Crystals that contain gallium: elastic constant C33, elastic constant C44 and shear modulus

The elastic constant C33, elastic constant C44 and shear modulus given here for 7 crystals that contain gallium come from PET-OMat-S calculations in UPET.

```
crystal              C33 (GPa)  C44 (GPa)  shear modulus (GPa)
Ga3InAs4 (P3m1)            121         28                 32.3
TiGa5Cu2 (I4/mmm)          113         31                 33.1
AlGa2InAs2N2 (P3m1)        176         32                 30.3
Al2GaAs3 (I-4m2)           101         51                 39.7
Be2GaCo4Ge (R-3m)          361         89                 98.9
NbGa2Ni9 (P4/mmm)          261        122                 89.7
Lu5Y2GaN8 (P4/mmm)         330        124                123.5
```

The shear modulus mostly follows the elastic constant C44, being higher in crystals whose elastic constant C44 is higher. The tendency fails for AlGa2InAs2N2 compared with Ga3InAs4: elastic constant C44 32 GPa against 28 GPa, yet shear modulus 30.3 GPa against 32.3 GPa, so its shear modulus is lower despite its higher elastic constant C44. The shear modulus is highest for Lu5Y2GaN8 and lowest for AlGa2InAs2N2, at 123.5 GPa and 30.3 GPa.